## Crystals that contain nickel: formation energy and Young's modulus

For 8 crystals that contain nickel the table gives formation energy and Young's modulus, each value calculated at the MACE-MPA-0 level with MACE.

| crystal | formation energy (eV/atom) | Young's modulus (GPa) |
|---|---|---|
| Co2NiRh (Pmm2) | 0.0379 | 259.88 |
| NiPtRu2 (Pmmm) | 0.1202 | 319.60 |
| NiRu3 (Cmc2_1) | 0.0822 | 378.73 |
| AlNiCu (P3m1) | −0.1551 | 129.27 |
| Hf3Ti3Al2Ni (Amm2) | −0.2781 | 143.18 |
| MgNi5Te6 (P-31m) | −0.2151 | 70.81 |
| MnFe2Ni3 (P2/m) | −0.0431 | 217.33 |
| Ni5CuSb2 (Amm2) | −0.1062 | 135.75 |

Looking across the table, a higher Young's modulus tends to come with a higher formation energy. The tendency does not hold for every pair. Hf3Ti3Al2Ni has the higher Young's modulus (143.18 GPa against 129.27 GPa for AlNiCu), yet its formation energy of −0.2781 eV/atom is lower than that of AlNiCu, at −0.1551 eV/atom.